Longitudinal speed of sound and elastic constant C12 of crystals of three elements

The following table gathers the longitudinal speed of sound and elastic constant C12 of 10 crystals of three elements. All values come from calculations with PET-OMAD-S, carried out in UPET.

| crystal | longitudinal speed of sound (km/s) | C12 (GPa) |
|---|---|---|
| Al4CuIr (P4/mmm) | 5.00 | 47.73 |
| AlIn2N3 (P-3m1) | 6.78 | 131.41 |
| Ga3SbP2 (I-4m2) | 4.86 | 28.00 |
| YTlTe2 (R-3m) | 3.00 | 17.93 |
| AlMoN2 (R-3m) | 9.36 | 173.92 |
| Cd2TeS (R-3m) | 3.71 | 44.56 |
| RbAu3Se2 (P-3m1) | 1.61 | 13.96 |
| InAsO4 (I4_1/a) | 5.86 | 138.39 |
| LiIn2Rh (Heusler) | 4.18 | 87.44 |
| Ga7Sb3As4 (R3) | 4.30 | 32.74 |

The table suggests that the elastic constant C12 generally follows the longitudinal speed of sound: crystals whose longitudinal speed of sound is higher mostly have an elastic constant C12 that is higher too. Ga3SbP2 is one case that doesn't fit. Its longitudinal speed of sound of 4.86 km/s is higher than the 3.71 km/s of Cd2TeS. Its elastic constant C12 of 28.00 GPa is lower than the 44.56 GPa of Cd2TeS.